Here are 14 crystals that contain nickel. Their net spin moment per atom and formation energy were calculated with PBE+U in VASP.

| crystal | structure | net moment per atom (μB) | formation energy (eV/atom) |
|---|---|---|---|
| GdNi7Ag2Au2 | R-3m | 0.388 | −0.075 |
| Ni2SeO4 | P4_122 | 0.000 | −1.055 |
| TlFeNiO4 | Pnma | 0.000 | −1.235 |
| Zn4CdNi3O8 | P3m1 | 0.375 | −1.428 |
| Zn7CdNi2O10 | P3m1 | 0.005 | −1.486 |
| Cd2NiWO6 | R-3 | 0.000 | −1.698 |
| Ca4Ni6SO16 | Fmm2 | 0.000 | −1.745 |
| ZnNiSn2O6 | R3 | 0.000 | −1.824 |
| Ni2Ag2Si2O7 | Ama2 | 0.308 | −1.872 |
| SrTa2Ni2O7 | I4/mmm | 0.168 | −2.543 |
| La2Gd2Ni3O10 | I4/mmm | 1.059 | −2.620 |
| K2Ni3SnF12 | R-3m | 0.111 | −2.640 |
| Sr2Zn5Ni2F18 | P-1 | 0.148 | −2.883 |
| KScNiF6 | Imma | 0.000 | −3.371 |

Sorting by the net spin moment per atom does not sort the formation energy in any clear way.